Gallium-doped crystals compared by substitution energy and change in volume per atom

Here we collect the substitution energy and change in volume per atom of 8 gallium-doped crystals. Every value was calculated with MACE-MPA-0, using MACE 0.3.16.

| crystal | crystal structure | defect | substitution energy (eV) | change in volume (%) |
|---|---|---|---|---|
| Si4Ge3Sn | Cm | Ga-doped, cell of 32 atoms | -0.2 | -1.36 |
| HgPt3 | Cu3Au type | Ga-doped, cell of 32 atoms | -2.0 | -1.03 |
| ZnSiO3 | R3m | Ga-doped, cell of 35 atoms | -0.3 | -0.13 |
| Si2GeC | Pmn2_1 | Ga-doped, cell of 32 atoms | -0.2 | 0.21 |
| HfSiC2 | R3m | Ga-doped, cell of 28 atoms | 0.6 | 1.48 |
| MnS | R-3m | Ga-doped, cell of 28 atoms | 0.3 | 1.76 |
| Si3N4 | P6_3/m | Ga-doped, cell of 28 atoms | 3.1 | 1.80 |
| CaZnC2O6 | R-3 | Ga-doped, cell of 40 atoms | 1.8 | 3.87 |

Of all the crystals in the table, Ga-doped CaZnC2O6 has the largest change in volume per atom at 3.87 %, while Ga-doped Si4Ge3Sn has the smallest change in volume per atom at -1.36 %. On the whole, crystals with a larger change in volume per atom also have a higher substitution energy, though not every pair follows this. Not all crystals follow this pattern. The change in volume per atom is larger for Ga-doped ZnSiO3 (-0.13 %) than for Ga-doped Si4Ge3Sn (-1.36 %), whereas the substitution energy of Ga-doped ZnSiO3 (-0.3 eV) is lower than that of Ga-doped Si4Ge3Sn (-0.2 eV). On average, the change in volume per atom is 1.85 % for the 3 crystals that contain carbon and 0.21 % for the rest. The defects are neutral, and their energies are given for atoms exchanged with the pure elements.